## The band gaps of crystals that contain silicon

I ran SCAN calculations in VASP for 8 crystals that contain silicon, and the table collects the resulting band gaps. Before these calculations, I had relaxed the crystal structures with PBE+D3(BJ). No calculation lies behind the mean atomic mass. The formula fixes it.

\begin{tabular}{lrrr}
\hline
crystal & structure & band gap (eV) & mean atomic mass (u) \\
\hline
SiCO4 & Cmmm & 2.52 & 17.3 \\
Si4GeC7 & P-6 & 0.47 & 22.4 \\
Si4PbC7 & P-6 & 0.43 & 33.6 \\
SiPbN2 & P3m1 & 0.94 & 65.8 \\
MgSiSb2 & R3m & 0.00 & 74.0 \\
SiGeSb2 & R3m & 0.00 & 86.1 \\
HgSiSb2 & R3m & 0.00 & 118.0 \\
SiPbSb2 & R3m & 0.00 & 119.7 \\
\hline
\end{tabular}

If I separate the 4 crystals that contain antimony from the others, their mean band gap comes to 0.00 eV, compared with 1.09 eV. As a rule of thumb, the band gap and the mean atomic mass pull in opposite directions here: where the band gap is larger, the mean atomic mass tends to be lower. SiPbN2 and Si4GeC7 break the pattern. With 0.94 eV, SiPbN2 has the larger band gap (against 0.47 eV for Si4GeC7), while its mean atomic mass of 65.8 u is higher than the 22.4 u of Si4GeC7.